### Mean nearest-neighbour distance and Fermi velocity of elemental crystals

Listed here are 10 elemental crystals together with their mean nearest-neighbour distance and Fermi velocity. The values were computed with RPBE+D3 in GPAW 26.7.0.

\begin{tabular}{lrr}
\hline
crystal & mean nearest-neighbour distance (Å) & mean Fermi velocity (×10⁵ m/s) \\
\hline
Lu (hcp) & 3.401 & 2.9 \\
Na (hcp) & 3.763 & 10.4 \\
Sb (P6/mmm) & 3.071 & 15.0 \\
Li (hcp) & 3.034 & 7.7 \\
Au (bcc) & 2.888 & 13.6 \\
As (Pm-3m) & 2.717 & 16.6 \\
Au (fcc) & 2.964 & 13.3 \\
Bi (Pm-3m) & 3.254 & 16.7 \\
Sn (P6/mmm) & 3.046 & 13.8 \\
Sb (Pm-3m) & 3.084 & 16.0 \\
\hline
\end{tabular}

Of all entries, Na has the largest mean nearest-neighbour distance (3.763 Å) and As the smallest (2.717 Å). The Fermi velocity does not follow the mean nearest-neighbour distance in any evident way here.